## Crystals that contain hafnium: volume per atom, formation energy and density

Below are calculated values of volume per atom, formation energy and density for 13 crystals that contain hafnium. The calculations used PBEsol in Quantum ESPRESSO.

| crystal | structure | volume per atom (Å³) | formation energy (eV/atom) | density (g/cm³) |
|---|---|---|---|---|
| Zr2HfTiSe8 | R3m | 20.61 | −1.0053 | 6.99 |
| HfAl3 | Cu3Au type | 16.66 | −0.3838 | 6.46 |
| Hf3GeO8 | P-4m2 | 10.73 | −2.8765 | 9.49 |
| Mg4ZrHfO8 | C2/m | 11.75 | −3.0645 | 5.00 |
| HfTiSi2 | Pmc2_1 | 15.69 | −0.8483 | 7.47 |
| HfTiSiGe | Pmm2 | 16.29 | −0.5273 | 8.34 |
| HfTi5C2N2 | C2 | 11.76 | −1.1837 | 6.64 |
| Hf2Ta3C5 | R-3m | 11.42 | −0.8347 | 13.96 |
| Hf2TaWC4 | C2/m | 11.29 | −0.7132 | 14.15 |
| HfGeSn2O8 | Pm | 13.06 | −2.1248 | 6.53 |
| Zr4HfN5 | I4/m | 11.70 | −1.9731 | 8.70 |
| Hf3NbO8 | Pm-3m | 10.49 | −3.2719 | 9.97 |
| HfNb4C2N3 | R3m | 10.91 | −1.1162 | 9.37 |

Crystals with a higher density mostly have a smaller volume per atom. The tendency has exceptions. Zr2HfTiSe8 and Mg4ZrHfO8 do not fit the tendency. The density is 6.99 g/cm³ for Zr2HfTiSe8 and 5.00 g/cm³ for Mg4ZrHfO8. The volume per atom is 20.61 Å³ for Zr2HfTiSe8 and 11.75 Å³ for Mg4ZrHfO8, so the volume per atom of Zr2HfTiSe8 is larger. Zr2HfTiSe8 has the larger volume per atom, yet it is denser than Mg4ZrHfO8. Its atoms are heavier on average, 87 u against 35 u. Density is mean atomic mass over volume per atom, so this accounts for the difference. One more exception comes from HfTiSiGe and HfTi5C2N2. Although the density of HfTiSiGe is higher at 8.34 g/cm³, compared with 6.64 g/cm³ for HfTi5C2N2, the volume per atom of HfTiSiGe is larger at 16.29 Å³, compared with 11.76 Å³ for HfTi5C2N2. HfTiSiGe is the denser of the two, even with the larger volume per atom. On average its atoms weigh 82 u, while those of HfTi5C2N2 weigh 47 u. As density is mean atomic mass divided by volume per atom, the mass difference decides it. The largest volume per atom here is 20.61 Å³, for Zr2HfTiSe8. The smallest is 10.49 Å³, for Hf3NbO8. Calculations of this kind do not show whether all of these crystals can be made. Some exist only on paper.